Overview of the calculated effective hole mass and band gap of crystals of four elements

Calculations with PBE in GPAW 26.7.0 were carried out for 7 crystals of four elements. The resulting effective hole mass and band gap are summarized in the table. The calculations were carried out on structures that had already been relaxed with PBEsol.

```
crystal            hole mass (mₑ)  band gap (eV)
LiAgH4N2 (Fdd2)             1.541          2.780
MnZnCd2Te4 (Cm)             0.174          0.632
CaTi2SnO6 (Pmm2)            1.214          1.789
LuV2BiO8 (I-4)              1.466          2.268
Al7SbAs2P4 (Cm)             0.357          0.732
Ga4InAs2P3 (P1)             0.154          1.098
SrLiAl3P4 (P-43m)           1.292          1.432
```

A broad positive relation between band gap and effective hole mass is seen: the crystals with a larger band gap mostly show a larger effective hole mass. The tendency does not hold for CaTi2SnO6 and SrLiAl3P4. With a band gap of 1.789 eV, CaTi2SnO6 exceeds SrLiAl3P4 (1.432 eV), but its effective hole mass, 1.214 mₑ, is smaller than that of SrLiAl3P4, 1.292 mₑ. Averaged over the 3 crystals that contain phosphorus, the band gap is 1.087 eV. For the other crystals, the average is 1.867 eV.